The following table gives the maximum gap near the Fermi level and maximum atomic spin moment of 9 point defects in crystals that contain germanium. Every value in it was calculated with PBE in GPAW. The crystal structures had been relaxed beforehand with a different method, r2SCAN.

```
crystal,crystal structure,defect,max. gap near the Fermi level (eV),max. spin moment of an atom (μB)
GeSn3O8,R-3,"Sn vacancy, cell of 23 atoms",0.851,0.386
HfGe3O8,Cmmm,6.25% N,1.190,0.330
HfGe5N8,I-4,"Al-doped, cell of 28 atoms",1.874,0.033
Si3Ge3N8,R3,"Ga-doped, cell of 28 atoms",2.990,0.058
Hf2SiGeO8,I-4,"Ta-doped, cell of 24 atoms",3.258,0.711
Si2GeO6,C2,"Ge vacancy, cell of 35 atoms",3.428,0.546
Si5GeN8,Pm,20% Ga,3.488,0.167
Zr3GeO8,I-42m,"Ta-doped, cell of 24 atoms",3.545,0.555
ZrHfGe2O8,I-4,"In-doped, cell of 24 atoms",3.978,0.068
```

I can make out no clear relation between maximum gap near the Fermi level and maximum atomic spin moment in this table.